Table of minimum direct gap and electron affinity for films with (110) faces

Values of minimum direct gap and electron affinity for 7 films with (110) faces are given below. They were computed with GPAW using PBE0@PBE. Crystal structures were relaxed with PBEsol before these calculations.

```
crystal       crystal structure                    film  minimum direct gap (eV)  electron affinity (eV)
SiCO4(110)               C222_1                   4.4 Å                     9.23                   1.293
MgSiN2(110)               I-42d                   4.9 Å                     4.23                   2.300
Rb4HCl3(110)             P4/mmm                   6.5 Å                     4.64                   0.511
RbBr(110)             rock salt                   9.7 Å                     5.70                   1.108
Al2SbAs(110)                  –  8 Å, Sb at the surface                     2.14                   3.745
GaInP2(110)              Pmn2_1                   7.1 Å                     2.24                   2.879
ZnS(110)            zinc blende                   9.5 Å                     4.35                   2.891
```

A larger minimum direct gap mostly goes with a smaller electron affinity. SiCO4(110) and Rb4HCl3(110) do not follow this tendency. The minimum direct gap of SiCO4(110) is larger (9.23 eV vs. 4.64 eV), yet its electron affinity is larger than that of Rb4HCl3(110) (1.293 eV vs. 0.511 eV). The largest minimum direct gap in the table is that of SiCO4(110) (9.23 eV), the smallest that of Al2SbAs(110) (2.14 eV).